What follows is a table of 10 crystals that contain nitrogen together with their Poisson's ratio and elastic constant C12. The values are not measured but calculated, using GFN1-xTB as implemented in tblite.

| crystal | structure | Poisson's ratio | C12 (GPa) |
|---|---|---|---|
| AlGa4As4N | R3m | 0.31 | 49.3 |
| Al8As4P3N | R3m | 0.31 | 50.3 |
| Al2Ga6As7N | P3m1 | 0.31 | 50.1 |
| Ti5C2N3 | R-3m | 0.30 | 168.6 |
| Si2PbN4 | I-42d | 0.29 | 101.1 |
| HfTiV2C2N2 | P4/mmm | 0.28 | 208.9 |
| HfTi3CN3 | P4mm | 0.27 | 151.3 |
| B3PN2 | R32 | 0.24 | 64.3 |
| BN | P-6m2 | 0.24 | 238.8 |
| BN | R3m | 0.24 | 238.8 |

The elastic constant C12 and the Poisson's ratio tend to run in opposite directions: where the elastic constant C12 is higher, the Poisson's ratio is mostly lower. A departure from this tendency is seen for Ti5C2N3 and B3PN2. Of the two, Ti5C2N3 has the higher elastic constant C12, 168.6 GPa compared with 64.3 GPa, whereas its Poisson's ratio, 0.30, is higher than the 0.24 of B3PN2. Averaged over the 3 crystals that contain aluminium, the elastic constant C12 comes to 49.9 GPa, compared with 167.4 GPa for the remainder.